**Distance to the site's neighbours, substitution energy and change in volume per atom of point defects in crystals that contain indium**

This report covers 12 point defects in crystals that contain indium. Their distance to the site's neighbours, substitution energy and change in volume per atom were obtained from PET-OMat-S calculations carried out with UPET 0.3.1.

| crystal | crystal structure | defect | mean distance to neighbours (Å) | substitution energy (eV) | change in volume (%) |
|---|---|---|---|---|---|
| InCuO2 | R-3m | Ti-doped, cell of 28 atoms | 2.032 | -3.036 | -2.23 |
| InCu4Au3Sn4 | P4mm | Pd-doped, cell of 24 atoms | 2.866 | -0.247 | -0.96 |
| In2CoAu2 | P3m1 | Li-doped, cell of 30 atoms | 2.840 | -0.226 | -0.83 |
| GaIn2Sb2As | P3m1 | Al-doped, cell of 24 atoms | 2.609 | -0.123 | -1.85 |
| In | bcc | Cd-doped, cell of 32 atoms | 3.236 | 0.082 | -0.33 |
| Al3Ga2InAs6 | Pm | Zn-doped, cell of 24 atoms | 2.485 | 0.494 | -0.29 |
| Al2GaInSb4 | Pm | Hg-doped, cell of 32 atoms | 2.821 | 0.657 | 0.79 |
| AlIn2AsP2 | P3m1 | Zn-doped, +1.5% biaxial strain in the (0001) plane, cell of 24 atoms | 2.498 | 0.964 | -0.04 |
| Ga2In5P7 | Imm2 | Pb-doped, cell of 28 atoms | 2.689 | 1.296 | 1.37 |
| GaIn3As4 | R3m | Fe-doped, cell of 32 atoms | 2.473 | 1.725 | -0.77 |
| In2Ge2O7 | C2/m | Pb-doped, cell of 33 atoms | 2.407 | 1.837 | 1.73 |
| Al3InO6 | R3 | Pb-doped, cell of 40 atoms | 2.249 | 7.829 | 5.30 |

If you compare two crystals from the table, the one with the larger change in volume per atom usually also has the higher substitution energy. An example that breaks the trend is Hg-doped Al2GaInSb4, which has a larger change in volume per atom than Fe-doped GaIn3As4 (0.79 % and -0.77 %) but a substitution energy that is lower (0.657 eV and 1.725 eV). Averaged over the 4 crystals that contain aluminium, the change in volume per atom is 1.44 %. For the remaining crystals the average is -0.48 %. Sorted from the largest change in volume per atom to the smallest change in volume per atom, the list starts with Pb-doped Al3InO6 at 5.30 % and ends with Ti-doped InCuO2 at -2.23 %.

We treat the defects as neutral, and the defect energies assume that atoms are exchanged with the pure elements.